## A computational survey of formation energy, lattice parameter a and density in crystals of space group F-43m that contain sulfur

Using UPET at the PET-OMat-S+D3(BJ) level, I obtained the formation energy, lattice parameter a and density for 6 crystals of space group F-43m that contain sulfur, as tabulated below. The column of mean atomic masses reflects only the composition given by each formula, not the calculations.

| crystal | formation energy (eV/atom) | a (Å) | density (g/cm³) | mean atomic mass (u) |
|---|---|---|---|---|
| Y4MgZnS8 | -1.91 | 10.9699 | 3.5 | 50.1 |
| LiAl5S8 | -1.26 | 9.9338 | 2.7 | 28.5 |
| Al5CuS8 | -1.13 | 9.8940 | 3.1 | 32.5 |
| Al5AgS8 | -1.08 | 10.0595 | 3.3 | 35.7 |
| Al5AuS8 | -1.04 | 10.0496 | 3.9 | 42.0 |
| Cd8TeSe6S | -0.53 | 12.2843 | 5.5 | 95.8 |

In terms of lattice parameter a, Cd8TeSe6S (12.2843 Å) and Al5CuS8 (9.8940 Å) mark the two ends of the set. In general, the lattice parameter a is larger where the mean atomic mass is higher, although the trend is not strict. Compare Al5CuS8 and LiAl5S8. The mean atomic mass of Al5CuS8 is higher (32.5 u against 28.5 u), but its lattice parameter a is smaller (9.8940 Å against 9.9338 Å), contrary to the tendency.